Computed minimum direct gap and ionisation energy of films with (110) faces

We calculated minimum direct gap and ionisation energy for 12 films with (110) faces with PBE+D3 in Quantum ESPRESSO, and the results are collected in the table below. Before these calculations, the structures were relaxed with a different method, PBE.

```
crystal             crystal structure                    film  minimum direct gap (eV)  ionisation energy (eV)
NaCl(110)                   rock salt                   8.0 Å                    4.302                    6.36
SiC(110)                  zinc blende        15.5 Å, H-capped                    1.708                    5.06
SrCa2BiP(110)                       –  9 Å, Bi at the surface                    0.626                    3.57
Cd2As2O7(110)                    C2/m                  16.7 Å                    1.990                    7.24
In2SbAs(110)                        –  9 Å, As at the surface                    0.576                    4.73
InSb(110)                           –  9 Å, Sb at the surface                    0.718                    4.58
In2SbP(110)                         –   9 Å, P at the surface                    0.465                    4.87
BAs(110)                  zinc blende                  15.3 Å                    1.448                    5.08
SiS2(110)                       I-42d                  13.4 Å                    2.506                    6.77
AlCuS2(110)                     I-42d                   9.4 Å                    1.731                    5.54
InP(110)                  zinc blende                  12.6 Å                    0.989                    5.19
Sr3Ca6BiSb2P3(110)                  –  9 Å, Sb at the surface                    0.780                    3.56
```

Sorting by ionisation energy mostly sorts by minimum direct gap as well: crystals with a higher ionisation energy generally show a larger minimum direct gap. In2SbP(110) goes against this: its ionisation energy is higher than that of Sr3Ca6BiSb2P3(110) (4.87 eV against 3.56 eV), yet its minimum direct gap is smaller (0.465 eV against 0.780 eV). Averaged over the 4 crystals that contain antimony, the minimum direct gap is 0.635 eV. The others average 1.912 eV. NaCl(110) comes out on top for minimum direct gap with 4.302 eV, while In2SbP(110) sits at the bottom with 0.465 eV.